Computed band gap, transverse speed of sound and elastic constant C13 for crystals that contain sulfur

This table collects the band gap, transverse speed of sound and elastic constant C13 of 10 crystals that contain sulfur. Each value was calculated in the unnamed code with r2SCAN.

\begin{tabular}{lrrrr}
\hline
crystal & structure & band gap (eV) & transverse speed of sound (km/s) & C13 (GPa) \\
\hline
Hg3TeSeS & P3m1 & 0.00 & 1.33 & 33 \\
TaSN & P4/nmm & 0.42 & 2.84 & 143 \\
Zn5CdS3O3 & P3m1 & 0.32 & 2.38 & 67 \\
Zn5HgTe5S & P3m1 & 0.27 & 1.92 & 30 \\
LaSc2S4Cl & P4/mmm & 0.99 & 2.49 & 36 \\
ZnCd5SeS5 & P31m & 1.58 & 1.97 & 44 \\
ScS & NiAs type & 0.00 & 4.36 & 80 \\
ZnS & R3m & 2.73 & 2.93 & 45 \\
Sn3SeS2 & P-3m1 & 0.00 & 2.43 & 43 \\
LaSc2S4Br & P4/mmm & 0.98 & 2.34 & 34 \\
\hline
\end{tabular}

Knowing the transverse speed of sound of a crystal in this table gives no clear indication of its band gap. A mean band gap of 1.23 eV is found for the 4 crystals that contain zinc, compared with 0.40 eV for the rest.